**Table: elastic constant C13 and elastic constant C12 of crystals of space group R3 that contain oxygen**

For 13 crystals of space group R3 that contain oxygen, the elastic constant C13 and elastic constant C12 were calculated with MACE-MPA-0 in MACE 0.3.16. The results are given below. Unlike the other columns, the mean atomic mass follows from the formula alone.

| crystal | C13 (GPa) | C12 (GPa) | mean atomic mass (u) |
|---|---|---|---|
| Na3NbH6O7 | 25 | 25 | 16 |
| Cu3PO4F3 | 23 | 19 | 31 |
| NaLiNb2O6 | 20 | 76 | 31 |
| GaFe3O6 | 98 | 123 | 33 |
| Na2VBiO6 | 50 | 73 | 40 |
| LuYSc2O6 | 93 | 136 | 45 |
| Y2GaInO6 | 94 | 137 | 46 |
| Li2TaOsO6 | 90 | 55 | 48 |
| Hf2ZnCuO6 | 96 | 181 | 58 |
| AlFeBi2O6 | 38 | 106 | 60 |
| GaFeBi2O6 | 38 | 109 | 64 |
| InFeBi2O6 | 48 | 107 | 68 |
| ZnSnBi2O6 | 32 | 100 | 70 |

Hf2ZnCuO6 shows the highest elastic constant C12 in the table (181 GPa). The lowest elastic constant C12 belongs to Cu3PO4F3 (19 GPa). In general, a higher elastic constant C13 goes with a higher elastic constant C12 in this table. Li2TaOsO6 is an exception to this: its elastic constant C13 is higher than that of AlFeBi2O6 (90 GPa against 38 GPa), yet its elastic constant C12 is lower (55 GPa against 106 GPa). A further case concerns Na2VBiO6 and GaFeBi2O6. Here Na2VBiO6 has the higher elastic constant C13, 50 GPa against 38 GPa for GaFeBi2O6, and its elastic constant C12 (73 GPa) is still lower than that of GaFeBi2O6 (109 GPa). The 3 crystals that contain sodium have a mean elastic constant C12 of 58 GPa, against 107 GPa for the others. For AlFeBi2O6 106 GPa, GaFeBi2O6 109 GPa, InFeBi2O6 107 GPa, where only one element changes down a group, the elastic constant C12 neither rises nor falls consistently.